### Mean nearest-neighbour distance and density of states near the Fermi level across films with (100) faces

The table below lists mean nearest-neighbour distance and density of states near the Fermi level for 8 films with (100) faces. All values were calculated with r2SCAN in the unnamed plane-wave code.

```
crystal	crystal structure	film	mean nearest-neighbour distance (Å)	DOS within 0.2 eV of the Fermi level (states/eV per atom)
Sr2CoCu2S2O2(100)	I4/mmm	3.8 Å	2.210	0.2
Ba2Cu3O5(100)	Cmmm	5.9 Å	2.023	0.3
Ni2SiGe(100)	–	9 Å, Ge at the surface	2.328	0.3
Ti2Si3Ge(100)	C2	4.2 Å	2.441	0.5
LaGeSn(100)	I-4m2	6.5 Å	2.816	0.5
LaRu2As2(100)	I4/mmm	8.4 Å	2.538	0.7
Pt3W(100)	I4/mmm	3.9 Å	2.585	0.8
Ta2Ni3(100)	P4/nmm	9.4 Å	2.499	0.8
```

For mean nearest-neighbour distance, LaGeSn(100) is at the top with 2.816 Å. Ba2Cu3O5(100) is at the bottom with 2.023 Å. Crystals with a higher density of states near the Fermi level mostly have a larger mean nearest-neighbour distance as well. It is a tendency, not a strict rule. Compare Ta2Ni3(100) with LaGeSn(100). Ta2Ni3(100) has the higher density of states near the Fermi level of the two, 0.8 states/eV per atom against 0.5 states/eV per atom. Its mean nearest-neighbour distance is still smaller, 2.499 Å against 2.816 Å.